**Mean nearest-neighbour distance and density calculated for crystals of two elements**

We report here the mean nearest-neighbour distance and density of 11 crystals of two elements, as calculated at the PET-OMAD-S+D3(BJ) level in UPET. The column for mean atomic mass requires no calculation, since it is fixed by the formula of each crystal.

| crystal | structure | mean nearest-neighbour distance (Å) | density (g/cm³) | mean atomic mass (u) |
|---|---|---|---|---|
| CdS | rock salt | 2.670 | 6.30 | 72.2 |
| MgS | rock salt | 2.556 | 2.80 | 28.2 |
| YN | rock salt | 2.408 | 6.12 | 51.5 |
| CoSi | P2_13 | 2.279 | 7.07 | 43.5 |
| HfO2 | rutile | 2.066 | 9.53 | 70.2 |
| ZrO2 | Pca2_1 | 2.058 | 6.20 | 41.1 |
| SnO2 | P4_2/nmc | 2.028 | 7.44 | 50.2 |
| GeO2 | Fddd | 1.728 | 3.54 | 34.9 |
| Si3N4 | P31c | 1.726 | 3.20 | 20.0 |
| LiC | Immm | 1.702 | 1.45 | 9.5 |
| FeO4 | C2/c | 1.589 | 3.14 | 24.0 |

The largest mean nearest-neighbour distance in the table is that of CdS (2.670 Å), and the smallest is that of FeO4 (1.589 Å). In general, the mean nearest-neighbour distance tends to be larger where the mean atomic mass is higher. SnO2 and MgS depart from this pattern: with 50.2 u against 28.2 u, SnO2 has the higher mean atomic mass, yet its mean nearest-neighbour distance of 2.028 Å is smaller than the 2.556 Å found for MgS.